The table below lists the distance to the site's neighbours, change in volume per atom and density of states near the Fermi level of 9 point defects in crystals that contain oxygen, calculated with PBEsol in the unnamed plane-wave code.

| crystal | crystal structure | defect | mean distance to neighbours (Å) | change in volume (%) | DOS within 0.4 eV of the Fermi level (states/eV per atom) |
|---|---|---|---|---|---|
| Hf2WMoO10 | Cm | Nb-doped, cell of 28 atoms | 2.00 | −0.46 | 0.06 |
| BaBiO3 | C2/m | La-doped, cell of 30 atoms | 2.43 | 0.25 | 0.12 |
| ZnCdO2 | R-3m | Au-doped, cell of 28 atoms | 2.37 | 1.03 | 0.11 |
| Ba2MnFeO6 | P4/mmm | 16.7% F | 2.02 | 3.99 | 0.27 |
| Sr2RuO4 | I4/mmm | Cl-doped, cell of 35 atoms | 2.40 | 2.96 | 0.46 |
| LaCuO3 | R-3c | Ag-doped, cell of 40 atoms | 2.05 | 2.21 | 0.26 |
| Sr2CrO4 | I4/mmm | Fe-doped, cell of 35 atoms | 1.92 | 0.55 | 0.42 |
| NbO | Pm-3m | 4.17% W | 2.07 | −0.31 | 0.44 |
| Sr2Cu3O5 | Cmmm | N-doped, cell of 40 atoms | 1.87 | 0.06 | 0.32 |

The values of density of states near the Fermi level show no clear dependence on change in volume per atom here. Of all entries, Cl-doped Sr2RuO4 has the highest density of states near the Fermi level, at 0.46 states/eV per atom, while Nb-doped Hf2WMoO10 has the lowest density of states near the Fermi level, at 0.06 states/eV per atom.